Calculated net spin moments per atom for crystals that contain vanadium

We calculated the net spin moments per atom of 7 crystals that contain vanadium with AM05+U, using VASP. The table collects the results. The geometries come from an earlier relaxation with PBEsol, not from the method used for the values. The column with the mean atomic mass needs no calculation. The formula fixes it.

```json
[
  {"crystal": "VCrO3", "structure": "R3c", "net moment per atom (μB)": 0.200, "mean atomic mass (u)": 30.19},
  {"crystal": "TiNbV2O8", "structure": "Pmmm", "net moment per atom (μB)": 0.231, "mean atomic mass (u)": 30.89},
  {"crystal": "VFeO3", "structure": "R3c", "net moment per atom (μB)": 0.600, "mean atomic mass (u)": 30.96},
  {"crystal": "Ba2VMnO6", "structure": "P4/mmm", "net moment per atom (μB)": 0.400, "mean atomic mass (u)": 47.65},
  {"crystal": "Ba2VFeO6", "structure": "Pmm2", "net moment per atom (μB)": 0.500, "mean atomic mass (u)": 47.74},
  {"crystal": "Ba2VCoO6", "structure": "Pmm2", "net moment per atom (μB)": 0.323, "mean atomic mass (u)": 48.05},
  {"crystal": "HfVS4", "structure": "Pc", "net moment per atom (μB)": 0.167, "mean atomic mass (u)": 59.61}
]
```

The net spin moment per atom ranges from 0.167 μB for HfVS4 up to 0.600 μB for VFeO3. The net spin moment per atom and the mean atomic mass vary here without any clear connection.